We calculated the band gaps of 16 crystals of three elements with r2SCAN0, using the unnamed plane-wave code, and collect the results in the table below. The structures entering the calculations were taken from an earlier relaxation with PBE. The mean atomic mass is included for reference and is fixed by the formula, independent of the calculations.

| crystal | structure | band gap (eV) | mean atomic mass (u) |
|---|---|---|---|
| ScAlO3 | R3c | 7.8 | 24.0 |
| Si3GeO8 | P2/m | 6.9 | 23.7 |
| ScTaO4 | C2/c | 6.5 | 48.3 |
| MgCo2O4 | spinel | 5.5 | 29.5 |
| SiGe5N8 | Pm | 4.8 | 35.9 |
| In2Si2O7 | Fd-3m | 4.6 | 36.2 |
| ScGa5N6 | P3m1 | 4.0 | 39.8 |
| YGa5N6 | P3m1 | 3.5 | 43.5 |
| Ga5InN6 | P3m1 | 2.8 | 45.6 |
| WMoO6 | P4mm | 2.2 | 47.0 |
| GaAgSe2 | I-42d | 2.1 | 83.9 |
| YSc7N8 | C2/m | 1.9 | 32.2 |
| Si3PbC4 | P3m1 | 1.9 | 42.4 |
| SnSO | P2_13 | 1.5 | 55.6 |
| GaInSb2 | P-4m2 | 0.8 | 107.0 |
| Co4Si3Ge | R3 | 0.0 | 49.1 |

Values of the band gap span the interval between 0.0 eV, found for Co4Si3Ge, and 7.8 eV, found for ScAlO3. The mean atomic mass and the band gap are inversely correlated: where the mean atomic mass is higher, the band gap is usually smaller. Comparing ScTaO4 and YSc7N8 shows a deviation from this behaviour, since ScTaO4 combines a higher mean atomic mass (48.3 u against 32.2 u) with a band gap that is larger (6.5 eV against 1.9 eV).